The Debye temperature, lattice parameter b and lattice parameter a given here for 6 crystals of space group Pmma come from r2SCAN calculations in VASP 6.6.1. Mean atomic masses follow from the formulas, not from the calculations.

| crystal | mean atomic mass (u) | elastic Debye temperature (K) | b (Å) | a (Å) |
|---|---|---|---|---|
| MgCd | 68.36 | 256.56 | 3.23 | 4.9359 |
| NbPt | 143.99 | 361.59 | 2.78 | 4.6294 |
| SiGe | 50.36 | 475.58 | 3.93 | 3.9247 |
| TaPt | 188.01 | 305.92 | 2.79 | 4.6486 |
| PtW | 189.46 | 371.63 | 2.74 | 4.4911 |
| GeSn | 95.67 | 265.13 | 4.34 | 4.3141 |

The Debye temperature ranges from 256.56 K for MgCd to 475.58 K for SiGe. A larger lattice parameter a tends to go with a lower Debye temperature. NbPt and GeSn run against the tendency. NbPt has the larger lattice parameter a, 4.6294 Å against 4.3141 Å, yet the higher Debye temperature, 361.59 K against 265.13 K.